Crystals of three elements compared by Fermi velocities

For 9 crystals of three elements, we calculated the Fermi velocities with WC, using FLEUR, and collect the results here. Geometries were relaxed with PBE before the runs reported here. The mean atomic mass column is taken from the formulas rather than computed.

```json
[
  {"crystal": "NaInSe", "structure": "P4/mmm", "mean atomic mass (u)": 72.26, "mean Fermi velocity (×10⁵ m/s)": 6.529},
  {"crystal": "HfMoP2", "structure": "Imm2", "mean atomic mass (u)": 84.10, "mean Fermi velocity (×10⁵ m/s)": 3.092},
  {"crystal": "WSiGe", "structure": "I4mm", "mean atomic mass (u)": 94.85, "mean Fermi velocity (×10⁵ m/s)": 4.740},
  {"crystal": "LiNiO2", "structure": "C2/m", "mean atomic mass (u)": 24.41, "mean Fermi velocity (×10⁵ m/s)": 1.403},
  {"crystal": "ZrNiGe2", "structure": "Immm", "mean atomic mass (u)": 73.79, "mean Fermi velocity (×10⁵ m/s)": 4.151},
  {"crystal": "AlWN2", "structure": "P3m1", "mean atomic mass (u)": 59.71, "mean Fermi velocity (×10⁵ m/s)": 2.390},
  {"crystal": "Eu2TeS", "structure": "P4/mmm", "mean atomic mass (u)": 115.90, "mean Fermi velocity (×10⁵ m/s)": 1.307},
  {"crystal": "Au2BrCl", "structure": "P4/mmm", "mean atomic mass (u)": 127.32, "mean Fermi velocity (×10⁵ m/s)": 2.391},
  {"crystal": "CuAuSn2", "structure": "P-3m1", "mean atomic mass (u)": 124.48, "mean Fermi velocity (×10⁵ m/s)": 10.830}
]
```

In this table, mean atomic mass and Fermi velocity show no clear relation. In this set, the Fermi velocity is highest for CuAuSn2 (10.830 ×10⁵ m/s) and lowest for Eu2TeS (1.307 ×10⁵ m/s).